**The densities of states near the Fermi level of crystals that contain cobalt**

Below are calculated values of the densities of states near the Fermi level for 10 crystals that contain cobalt. The method is TPSS, and the program is Quantum ESPRESSO 7.5. All structures had first been relaxed with PBE. The mean atomic mass is not a result of the calculations. It follows from the formula.

| crystal | structure | DOS within 0.2 eV of the Fermi level (states/eV per atom) | mean atomic mass (u) |
|---|---|---|---|
| TaCoIrRu | Pmmm | 0.81 | 133.29 |
| TiTaCo2 | Pmm2 | 0.97 | 86.67 |
| CoPd3B2 | Fmm2 | 0.70 | 66.64 |
| La2CoNi | R3m | 1.18 | 98.86 |
| CoPt | P4/mmm | 0.96 | 127.01 |
| CoNi3B2 | Fmm2 | 0.66 | 42.77 |
| YScCoNi | Pmc2_1 | 0.84 | 62.87 |
| FeCoP | Amm2 | 0.40 | 48.58 |
| TiCo | CsCl type | 0.73 | 53.40 |
| YHfCoNi | Pmc2_1 | 0.77 | 96.26 |

The density of states near the Fermi level ranges from 0.40 states/eV per atom for FeCoP to 1.18 states/eV per atom for La2CoNi. The table shows a link between the two properties. A higher density of states near the Fermi level mostly comes with a higher mean atomic mass. Compare TiTaCo2 with TaCoIrRu. The density of states near the Fermi level is higher for TiTaCo2 (0.97 states/eV per atom) than for TaCoIrRu (0.81 states/eV per atom). Still, the mean atomic mass of TiTaCo2 is lower, at 86.67 u against 133.29 u. The density of states near the Fermi level is almost equal for TiTaCo2 (0.97 states/eV per atom) and CoPt (0.96 states/eV per atom). The mean atomic mass, however, is 86.67 u for TiTaCo2 and 127.01 u for CoPt.